Using VASP 6.6.1 with PBEsol, we computed the formation energy and density of 15 crystals that contain cobalt. The table summarizes the results. The mean atomic mass column is taken from the formulas rather than computed.

```
crystal	mean atomic mass (u)	formation energy (eV/atom)	density (g/cm³)
CoHO2 (Cmcm)	23.0	-1.13	5.089
Co5CuS8 (F-43m)	43.9	-0.54	5.187
CoNi3Si8 (Pm-3m)	38.3	-0.52	4.967
Co2NiRu2Si10 (R3m)	44.0	-0.47	5.423
CoAs (Cmc2_1)	66.9	-0.34	8.409
CrFeCo2N4 (Cm)	35.2	-0.29	6.247
CoNi2AgGe4 (Pm)	71.8	-0.18	8.444
MnAlCoCu (P4mm)	51.1	-0.14	7.048
Co3Pt2Re3 (Amm2)	140.7	-0.05	17.704
Fe12CoNiPt2 (I4/mmm)	73.6	-0.01	10.373
CoMo (P4/mmm)	77.4	0.00	10.291
CoNi3SiPb3 (Pm)	110.6	0.03	10.973
Fe2CoPd3 (Amm2)	81.6	0.06	10.370
Co2Cu (C2/m)	60.5	0.10	9.399
FeCoPd2 (Heusler)	81.9	0.15	10.352
```

Of all entries, Co3Pt2Re3 has the highest density, at 17.704 g/cm³, and CoNi3Si8 the lowest, at 4.967 g/cm³. Broadly, a higher density goes with a higher mean atomic mass in this set. Despite a density of 6.247 g/cm³, higher than the 5.187 g/cm³ of Co5CuS8, CrFeCo2N4 has a mean atomic mass of 35.2 u, which is lower than the 43.9 u of Co5CuS8. Although the atoms of Co5CuS8 are heavier than those of CrFeCo2N4, Co5CuS8 is less dense, because each atom occupies more volume: 14.1 Å³ against 9.4 Å³. Fe12CoNiPt2 is another exception: its density of 10.373 g/cm³ is higher than the 10.352 g/cm³ of FeCoPd2, yet its mean atomic mass of 73.6 u is lower than the 81.9 u of FeCoPd2. These results say nothing about whether each crystal can be made, and some are known only on paper.